The following table summarizes the formation energy and maximum atomic spin moment of 8 crystals that contain lead, as calculated with GPAW at the PBEsol level.

```json
[
  {"crystal": "Ba2FePbO6", "structure": "Fm-3m", "formation energy (eV/atom)": -1.86, "max. spin moment of an atom (μB)": 2.8},
  {"crystal": "BaRu2PbO6", "structure": "P4_2/mcm", "formation energy (eV/atom)": -1.41, "max. spin moment of an atom (μB)": 1.0},
  {"crystal": "CuPb2H4BrClO4", "structure": "P4mm", "formation energy (eV/atom)": -1.03, "max. spin moment of an atom (μB)": 0.6},
  {"crystal": "TaFePb2O6", "structure": "Pmna", "formation energy (eV/atom)": -1.79, "max. spin moment of an atom (μB)": 3.3},
  {"crystal": "Fe6SiPb", "structure": "R-3m", "formation energy (eV/atom)": 0.04, "max. spin moment of an atom (μB)": 2.4},
  {"crystal": "MnPb4Te3S2", "structure": "C2/m", "formation energy (eV/atom)": -0.30, "max. spin moment of an atom (μB)": 4.1},
  {"crystal": "FeSnPb", "structure": "Ima2", "formation energy (eV/atom)": 0.13, "max. spin moment of an atom (μB)": 1.9},
  {"crystal": "MnFePb4", "structure": "I422", "formation energy (eV/atom)": 0.26, "max. spin moment of an atom (μB)": 3.1}
]
```

The highest formation energy in the table is found for MnFePb4 (0.26 eV/atom), and the lowest for Ba2FePbO6 (-1.86 eV/atom). No clear relation between the maximum atomic spin moment and the formation energy is apparent in this table. When the crystals are grouped, the 4 that contain oxygen show a mean formation energy of -1.52 eV/atom, while the remainder show 0.03 eV/atom.